### Films with (110) faces: mean nearest-neighbour distance, surface energy, work function and density of states near the Fermi level

This table covers 10 films with (110) faces and gives mean nearest-neighbour distance, surface energy, work function and density of states near the Fermi level for each. The values come from PBE calculations run in VASP.

| crystal | crystal structure | film | mean nearest-neighbour distance (Å) | surface energy (J/m²) | work function (eV) | DOS within 0.2 eV of the Fermi level (states/eV per atom) |
|---|---|---|---|---|---|---|
| CdTe(110) | rock salt | 10.7 Å | 2.958 | 0.327 | 4.7 | 0.36 |
| Nb(110) | bcc | 9.3 Å | 2.769 | 2.051 | 4.5 | 1.34 |
| ZnAu(110) | CsCl type | 6.7 Å | 2.754 | 0.725 | 4.6 | 0.40 |
| Al3Rh(110) | P4/mmm | 8.1 Å | 2.624 | 1.449 | 4.5 | 0.56 |
| Mo(110) | bcc | 4.5 Å | 2.559 | 2.703 | 4.4 | 1.06 |
| TiSi(110) | rock salt | 7.2 Å | 2.515 | 1.926 | 4.5 | 0.93 |
| Co(110) | fcc | 11.2 Å | 2.414 | 2.458 | 4.4 | 1.21 |
| Ni(110) | fcc | 3.7 Å | 2.351 | 2.235 | 4.4 | 1.79 |
| MoN(110) | I4/mmm | 8.0 Å | 2.015 | 1.608 | 3.8 | 0.50 |
| LiTiO2(110) | P4/mmm | 8.4 Å | 1.993 | 0.679 | 2.5 | 0.27 |

Mean nearest-neighbour distance and work function go together, as a rule. A larger mean nearest-neighbour distance mostly comes with a larger work function. Compare Nb(110) with ZnAu(110). The mean nearest-neighbour distance is 2.769 Å for Nb(110) and 2.754 Å for ZnAu(110). The work function is 4.5 eV and 4.6 eV. So Nb(110) has the larger mean nearest-neighbour distance and yet the smaller work function. The mean nearest-neighbour distance of MoN(110) is 2.015 Å, that of LiTiO2(110) is 1.993 Å, nearly the same. The work function is 3.8 eV for MoN(110) but 2.5 eV for LiTiO2(110).